## Results for oxygen vacancies: defect formation energy, outward shift of the neighbours, maximum gap near the Fermi level and maximum shift of a host atom

Here are the defect formation energy, outward shift of the neighbours, maximum gap near the Fermi level and maximum shift of a host atom of 10 oxygen vacancies. None of these values is taken from experiment: each comes from my own rev-vdW-DF2 calculation in VASP 6.6.1.

```
crystal   crystal structure                                               defect  defect formation energy (eV)  mean outward shift of neighbours (Å)  max. gap near the Fermi level (eV)  max. shift of a host atom (Å)
PbO                  P4/nmm                          O vacancy, cell of 31 atoms                           3.7                                 −0.06                                 0.4                           0.06
GeSnO2               P4/nmm           O vacancy (next to 4 Ge), cell of 31 atoms                           4.2                                  0.00                                 0.3                           0.06
CrClO                  Pmmn                          O vacancy, cell of 23 atoms                           5.0                                 −0.01                                 0.5                           0.07
CrBrO                  Pmmn                          O vacancy, cell of 23 atoms                           4.9                                 −0.01                                 0.4                           0.08
MgSn3O4                Pmm2  O vacancy (next to 2 Mg and 2 Sn), cell of 31 atoms                           5.0                                  0.06                                 0.4                           0.20
MgSnO2                   Pm            O vacancy (site 5 of 6), cell of 23 atoms                           5.3                                  0.00                                 1.1                           0.48
AgNO2                  Imm2                          O vacancy, cell of 31 atoms                           2.5                                 −0.39                                 0.5                           0.70
As3H5O10                P-1            O vacancy (site 2 of 5), cell of 35 atoms                           2.8                                 −0.94                                 3.3                           0.96
MnH2O2                 C2/m                          O vacancy, cell of 29 atoms                           3.5                                 −1.09                                 1.2                           1.09
CdH2O2                P-3m1                          O vacancy, cell of 29 atoms                           3.5                                 −1.18                                 2.4                           1.18
```

- The outward shift of the neighbours is largest for the O vacancy in MgSn3O4, with 0.06 Å, and smallest for the O vacancy in CdH2O2, with −1.18 Å.
- Crystals with a larger outward shift of the neighbours mostly have a higher defect formation energy as well.
- Not every pair follows this. For the O vacancy in AgNO2 the outward shift of the neighbours is −0.39 Å and for the O vacancy in CdH2O2 it is −1.18 Å, so the O vacancy in AgNO2 has the larger outward shift of the neighbours, yet the defect formation energy of the O vacancy in AgNO2, 2.5 eV, is lower than that of the O vacancy in CdH2O2, 3.5 eV.
- The mean outward shift of the neighbours is −1.07 Å among the 3 crystals that contain hydrogen and −0.06 Å among the others.

For these neutral defects, the energies assume that atoms are exchanged with the pure elements.